# Calculated values of elastic constant C11 and Poisson's ratio for crystals of two elements

This table collects calculated values of elastic constant C11 and Poisson's ratio for 7 crystals of two elements. The calculations used PET-OMAD-S as implemented in UPET.

```
crystal    structure  C11 (GPa)  Poisson's ratio
HfN        NiAs type     466.09           0.2449
AgRu3         P4/mmm     430.86           0.2876
CaB6           Pm-3m     403.96           0.2793
TiAs       rock salt     281.55           0.2727
Ga3Ni2         P-3m1     204.76           0.2902
CdO         wurtzite     129.92           0.4387
AgI      zinc blende      35.37           0.4304
```

As a rule, a higher elastic constant C11 goes with a lower Poisson's ratio, though the rule need not hold for every pair. AgRu3 and TiAs form an exception. The elastic constant C11 of AgRu3 (430.86 GPa) is higher than that of TiAs (281.55 GPa). Even so, the Poisson's ratio of AgRu3 (0.2876) is higher than that of TiAs (0.2727). The elastic constant C11 is highest for HfN (466.09 GPa). It is lowest for AgI (35.37 GPa).